Table of net spin moment per atom and mean nearest-neighbour distance for crystals that contain copper

Calculations with PBE in VASP gave net spin moment per atom and mean nearest-neighbour distance for 7 crystals that contain copper, as tabulated below. Mean atomic mass is taken from the formula and is not an output of the calculations.

| crystal | structure | net moment per atom (μB) | mean nearest-neighbour distance (Å) | mean atomic mass (u) |
|---|---|---|---|---|
| Mn3CuAu2Sn2 | Amm2 | 1.28 | 2.791 | 107.5 |
| Fe5CuPt2 | Cmmm | 1.83 | 2.603 | 91.6 |
| Co2CuAg | P3m1 | 0.84 | 2.507 | 72.3 |
| Co2NiCu3 | P4/mmm | 0.60 | 2.481 | 61.2 |
| TiCu | NiAs type | 0.43 | 2.479 | 55.7 |
| NiCuS2 | P-6m2 | 0.02 | 2.178 | 46.6 |
| Al2CuO4 | spinel | 0.14 | 1.936 | 25.9 |

Crystals with a larger mean nearest-neighbour distance mostly have a larger net spin moment per atom as well. Compare Mn3CuAu2Sn2 and Fe5CuPt2: Mn3CuAu2Sn2 has the larger mean nearest-neighbour distance (2.791 Å, 2.603 Å), yet its net spin moment per atom of 1.28 μB is smaller than that of Fe5CuPt2, 1.83 μB. The largest net spin moment per atom in the table belongs to Fe5CuPt2 at 1.83 μB, the smallest to NiCuS2 at 0.02 μB.